We look at the distance to the site's neighbours, change in volume per atom and density of states near the Fermi level of 6 point defects in crystals that contain tungsten. The numbers are calculated, not measured. The method is PBEsol, and the program is the unnamed code.

| crystal | crystal structure | defect | mean distance to neighbours (Å) | change in volume (%) | DOS within 0.4 eV of the Fermi level (states/eV per atom) |
|---|---|---|---|---|---|
| W | bcc | Bi-doped, cell of 32 atoms | 2.825 | 1.3 | 0.504 |
| WMo | CsCl type | 12.5% Pb | 2.819 | 2.7 | 0.554 |
| Ta2NbW5 | P2/m | 25% Hf | 2.797 | 0.8 | 0.648 |
| WMoSi2Ge2 | Amm2 | Zr-doped, cell of 36 atoms | 2.707 | 1.6 | 0.252 |
| WSi2 | I4/mmm | Er-doped, cell of 27 atoms | 2.693 | 3.0 | 0.385 |
| WP2 | Cmc2_1 | 12.5% C | 1.870 | -4.7 | 0.249 |

The range of the density of states near the Fermi level runs from 0.249 states/eV per atom for WP2 with 12.5% C to 0.648 states/eV per atom for Ta2NbW5 with 25% Hf. A larger distance to the site's neighbours usually means a higher density of states near the Fermi level in this table. The link is a tendency, not an exact one. Compare Bi-doped W with Ta2NbW5 with 25% Hf. The distance to the site's neighbours of Bi-doped W is larger, 2.825 Å against 2.797 Å. But the density of states near the Fermi level of Bi-doped W is lower, 0.504 states/eV per atom against 0.648 states/eV per atom.